Crystals of space group P4/mmm and their calculated Poisson's ratio and elastic constant C11

The following values are calculated, not measured: Poisson's ratio and elastic constant C11 for 15 crystals of space group P4/mmm, obtained with SevenNet-l3i5 in SevenNet 0.13.0.

| crystal | Poisson's ratio | C11 (GPa) |
|---|---|---|
| Ca6SiGeO2 | 0.271 | 120.12 |
| Rb2Sn2O5 | 0.289 | 145.93 |
| NaLaHf2O6 | 0.296 | 317.06 |
| Sr2HfRuO6 | 0.296 | 281.47 |
| Ba2TaRuO6 | 0.298 | 292.02 |
| La3TiAl2O9 | 0.298 | 311.86 |
| Ca2TiNbO6 | 0.316 | 265.78 |
| Al2Ni9Ge | 0.331 | 255.33 |
| ZrTiGe2O6 | 0.337 | 258.65 |
| Mg4GeSn | 0.347 | 66.71 |
| MnZn2Cu | 0.362 | 161.59 |
| NaLaRu2O6 | 0.377 | 270.37 |
| FeCu3 | 0.384 | 291.16 |
| Ta2MnFe | 0.430 | 276.64 |
| TaNbN2 | 0.453 | 368.53 |

The highest elastic constant C11 in the table belongs to TaNbN2 (368.53 GPa), and the lowest to Mg4GeSn (66.71 GPa). Comparing the elastic constant C11 with the Poisson's ratio across the table, no consistent relation emerges. For Ba2TaRuO6 the elastic constant C11 is 292.02 GPa, and for FeCu3 it is 291.16 GPa, so the two are close. Their Poisson's ratios, however, are 0.298 and 0.384. Of the crystals listed, 4 contain germanium. Their mean elastic constant C11 is 175.20 GPa, while the others have a mean of 271.13 GPa.